# Young's modulus, elastic constant C33 and density for crystals of space group P3m1 that contain oxygen

The table lists the Young's modulus, elastic constant C33 and density of 6 crystals of space group P3m1 that contain oxygen. All values were calculated with LDA in the unnamed code.

| crystal | Young's modulus (GPa) | C33 (GPa) | density (g/cm³) |
|---|---|---|---|
| MgZnO2 | 121 | 182.10 | 4.437 |
| Mg2ZnCdO4 | 97 | 199.67 | 4.873 |
| Zn5CdS5O | 59 | 165.04 | 4.710 |
| CaZnO2 | 64 | 133.04 | 4.128 |
| ZnCdO2 | 70 | 224.15 | 6.567 |
| Zn5CdO6 | 98 | 239.58 | 6.207 |

The density is highest for ZnCdO2 and lowest for CaZnO2. The two values are 6.567 g/cm³ and 4.128 g/cm³. In most cases, where the elastic constant C33 is higher, the density is higher. Compare MgZnO2 and Zn5CdS5O. MgZnO2 has the higher elastic constant C33, 182.10 GPa against 165.04 GPa. Its density, 4.437 g/cm³, is still lower than the 4.710 g/cm³ of Zn5CdS5O.